**Formation energies of crystals of space group R3m**

The rows hold 9 crystals of space group R3m. Their formation energies are calculated values, obtained with PBE in CP2K 2026.2. The mean atomic masses need no calculation. The formulas fix them.

| crystal | formation energy (eV/atom) | mean atomic mass (u) |
|---|---|---|
| In2PN | 0.09 | 69 |
| NbSi7C8 | −0.16 | 24 |
| In7Au4Sb | −0.21 | 143 |
| InPd2BiSb2 | −0.23 | 130 |
| AlGa3Sb2As2 | −0.25 | 79 |
| Pt3Pb2TeS | −0.27 | 166 |
| HfNbW2C3 | −0.41 | 96 |
| Ga2Cd3O6 | −1.22 | 52 |
| Zr2Hf2N3 | −1.61 | 83 |

The mean atomic mass does not follow the formation energy in any clear way. Not every crystal here is known to be makeable. Calculations of this kind cannot tell, and some exist only on paper.